The following table gives bulk modulus and c-axis phonon-limited resistivity at 300 K for each of 12 crystals of space group P4/mmm that contain tungsten, as calculated at the PBEsol level in the unnamed code.

```
crystal  bulk modulus (GPa)  c-axis phonon-limited resistivity at 300 K (μΩ cm)
TiTaW2                  233                                                  12
Ti3Ru2W                 224                                                  13
Ti3Zn2W                 141                                                  82
Ti2Al5W                 131                                                  53
PtWMo2                  299                                                  12
Ta3W                    234                                                  11
Ti2InW                  146                                                  38
TaVW2                   261                                                   7
TaWGe4                  178                                                  36
VWSi4                   209                                                  27
Ru2WMo                  316                                                  16
TaNbW2                  257                                                   5
```

There is a general tendency for the bulk modulus to be lower in crystals whose c-axis phonon-limited resistivity at 300 K is higher. Not every pair follows the rule. For Ru2WMo the c-axis phonon-limited resistivity at 300 K is 16 μΩ cm and for Ta3W it is 11 μΩ cm, yet the bulk modulus of Ru2WMo (316 GPa) is higher than that of Ta3W (234 GPa). The same kind of deviation is seen between PtWMo2 and TaNbW2. The c-axis phonon-limited resistivity at 300 K of PtWMo2 is higher than that of TaNbW2 (12 μΩ cm and 5 μΩ cm), and yet the bulk modulus of PtWMo2 is higher, at 299 GPa against 257 GPa. The highest bulk modulus in the table belongs to Ru2WMo, at 316 GPa, and the lowest to Ti2Al5W, at 131 GPa.